Calculations with PBEsol+D3(BJ) in SIESTA 5.4.2 gave the band gap, density and volume per atom of 7 crystals of space group P6_3mc, which are listed in the table.

| crystal | band gap (eV) | density (g/cm³) | volume per atom (Å³) |
|---|---|---|---|
| Hg2TeS | 0.0 | 8.024 | 29.016 |
| Zn2TeS | 0.3 | 5.212 | 23.134 |
| SnS2 | 0.5 | 4.726 | 21.415 |
| HgPbTeSe | 0.6 | 7.660 | 33.295 |
| K5AuAsP | 0.7 | 3.407 | 30.359 |
| Mg2TeS | 1.6 | 3.199 | 27.026 |
| MgZnSe2 | 1.8 | 4.270 | 24.077 |

The volume per atom ranged from 21.415 Å³ for SnS2 to 33.295 Å³ for HgPbTeSe. Across these crystals, the density and the volume per atom varied without any clear relation to each other. Density was obtained as the mean atomic mass divided by the volume per atom. With the mass in u and the volume in Å³, the quotient was multiplied by 1.6605 to give g/cm³. The mean volume per atom was 25.148 Å³ for the 4 crystals that contain sulfur and 29.244 Å³ for the rest.